Listed below are the maximum gap near the Fermi level, change in volume per atom and distance to the site's neighbours of 14 point defects in crystals that contain aluminium, as calculated with PBEsol in the unnamed plane-wave code.

```
crystal     crystal structure                      defect  max. gap near the Fermi level (eV)  change in volume (%)  mean distance to neighbours (Å)
LiAlO2               P4_12_12                      25% Mg                                3.85                 5.954                           2.0384
Sr2TaAlO6               Fm-3m  Se-doped, cell of 40 atoms                                2.99                 5.707                           2.3366
AlGa3O6                    R3  Zr-doped, cell of 40 atoms                                3.04                 4.565                           2.0806
AlGaO3                     Cm  Cd-doped, cell of 30 atoms                                2.84                 3.241                           2.0664
Al2GaInP4                 R3m  Pb-doped, cell of 32 atoms                                0.26                 2.516                           2.6393
AlIn2Cu3O6               C2/m  Pb-doped, cell of 36 atoms                                1.19                 2.406                           2.3284
AlInAsP                  Pmm2  Te-doped, cell of 32 atoms                                0.93                 2.239                           2.7844
Al4As3P                 P-43m                    8.33% Sn                                0.61                 1.732                           2.5960
Al2GaB2N5                 R3m  Cd-doped, cell of 40 atoms                                2.06                 1.677                           2.0658
AlAgS2                   P3m1                    5.56% Se                                1.69                 1.145                           2.4830
LaAlO3                   R-3c  Ga-doped, cell of 40 atoms                                4.04                 1.067                           1.9551
AlGaCu2S4               I-42m                    6.25% Zn                                0.81                 0.998                           2.3155
Al3GaO6                    Cm   N-doped, cell of 40 atoms                                3.18                 0.584                           1.9911
Al5Ga3AsP7                R3m  Zn-doped, cell of 48 atoms                                1.11                -0.159                           2.3554
```

The change in volume per atom is largest for LiAlO2 with 25% Mg (5.954 %) and smallest for Zn-doped Al5Ga3AsP7 (-0.159 %). The change in volume per atom and the maximum gap near the Fermi level do not appear to be related in any systematic way here. A mean change in volume per atom of 3.361 % is obtained for the 7 crystals that contain oxygen, and one of 1.450 % for the rest.